For 10 crystals that contain vanadium, the maximum atomic spin moment, degree of spin polarisation near the Fermi level and density of states near the Fermi level were calculated in VASP with LDA, and the table collects the results. The structures had been relaxed beforehand with PBEsol.

| crystal | max. spin moment of an atom (μB) | degree of spin polarisation (%) | DOS within 0.2 eV of the Fermi level (states/eV per atom) |
|---|---|---|---|
| KVCuN2 (P-4m2) | 0.1 | 2.7 | 0.48 |
| V4Co4N (Imm2) | 0.1 | 2.9 | 1.26 |
| V3Se4 (C2/m) | 1.4 | 3.9 | 0.66 |
| Hf3V2 (P3m1) | 0.9 | 7.7 | 1.40 |
| VCo2Sn (Heusler) | 0.8 | 7.8 | 1.56 |
| V2MnFe (P4/mmm) | 0.5 | 33.1 | 1.05 |
| ZrHfVSe6 (P3m1) | 1.7 | 49.8 | 0.61 |
| Sr2VCoO6 (P4/mmm) | 1.5 | 59.9 | 0.43 |
| TiVO4 (I-4m2) | 0.8 | 83.3 | 0.53 |
| VBO3 (R-3c) | 1.9 | 100.0 | 0.45 |

At the top of the range in degree of spin polarisation near the Fermi level stood VBO3 with 100.0 %, and at the bottom KVCuN2 with 2.7 %. A larger maximum atomic spin moment tended to go with a higher degree of spin polarisation near the Fermi level. This did not hold for V3Se4 and V2MnFe. V3Se4 had a larger maximum atomic spin moment (1.4 μB, against 0.5 μB for V2MnFe), and yet its degree of spin polarisation near the Fermi level was lower: 3.9 % against 33.1 %.

Whether all of these crystals can be made was not settled by the calculations, and some are known only on paper.